For 8 crystals of the Cu3Au type, the net spin moment per atom, density, degree of spin polarisation near the Fermi level and lattice parameter a were obtained from LDA calculations in SIESTA and are collected in the following table.

```
crystal	net moment per atom (μB)	density (g/cm³)	degree of spin polarisation (%)	a (Å)
VFe3	0.6	8.8	23	3.46
Ni3Pd	0.6	10.6	76	3.54
Mn3Ge	1.2	8.7	67	3.56
TaFe3	0.6	12.6	38	3.59
Fe3Sn	1.6	9.3	70	3.71
CrIr3	0.3	19.8	37	3.75
NiPt3	0.2	19.6	37	3.80
FePt3	1.0	19.0	39	3.83
```

Among the crystals considered, FePt3 has the largest lattice parameter a, at 3.83 Å, while the smallest lattice parameter a, 3.46 Å, is obtained for VFe3. In most cases, the lattice parameter a is larger where the density is higher. This tendency does not hold for CrIr3 and FePt3. Although CrIr3 has the higher density of the two (19.8 g/cm³ against 19.0 g/cm³), its lattice parameter a, 3.75 Å, is smaller than that of FePt3, 3.83 Å.

Measured volumes are, as a rule, slightly larger than those calculated with LDA. The calculated densities are accordingly somewhat too high.